Calculated formation energy and mean nearest-neighbour distance for 16 crystals that contain hafnium are given in the table. The calculations used PBE as implemented in GPAW.

```
crystal              formation energy (eV/atom)  mean nearest-neighbour distance (Å)
HfTiO4 (C2/m)                             -3.21                               1.9595
ZrHf2GeO8 (Pmm2)                          -2.82                               2.0197
HfZn2O4 (spinel)                          -2.11                               2.0303
Zr2Hf2H7O (Cmm2)                          -0.84                               2.0810
HfTaVC3 (C2/c)                            -0.64                               2.1821
BaCaHf2O6 (Pmm2)                          -3.26                               2.1858
Hf3SnO8 (P4/mmm)                          -2.87                               2.2094
MgHfZnSe4 (C2/m)                          -0.98                               2.5374
ZrHfSn2S8 (C222)                          -0.83                               2.5458
Zr2HfTiSi8 (Cm)                           -0.60                               2.5531
HfTi2VSi4Ge4 (C222)                       -0.41                               2.5806
HfSn3S8 (R-3m)                            -0.64                               2.5865
Hf8AlGa3 (P422)                           -0.36                               2.8002
Hf4AlGa (P4/mcc)                          -0.33                               2.8021
HfV (CsCl type)                            0.16                               2.8838
Hf7Nb2 (P-6m2)                             0.08                               2.9173
```

As a rule, though not without exceptions, a larger mean nearest-neighbour distance goes together with a higher formation energy in this table. Compare BaCaHf2O6 with ZrHf2GeO8. The mean nearest-neighbour distance is 2.1858 Å for BaCaHf2O6 and 2.0197 Å for ZrHf2GeO8, so it is larger for BaCaHf2O6, yet the formation energy of BaCaHf2O6, -3.26 eV/atom, is lower than the -2.82 eV/atom of ZrHf2GeO8. Although the mean nearest-neighbour distance is almost identical for HfTaVC3 (2.1821 Å) and BaCaHf2O6 (2.1858 Å), the formation energy differs markedly: -0.64 eV/atom against -3.26 eV/atom. HfTiO4 shows the smallest mean nearest-neighbour distance (1.9595 Å), and Hf7Nb2 the largest (2.9173 Å). These results say nothing about whether all the crystals can be made, and a number of them are purely hypothetical.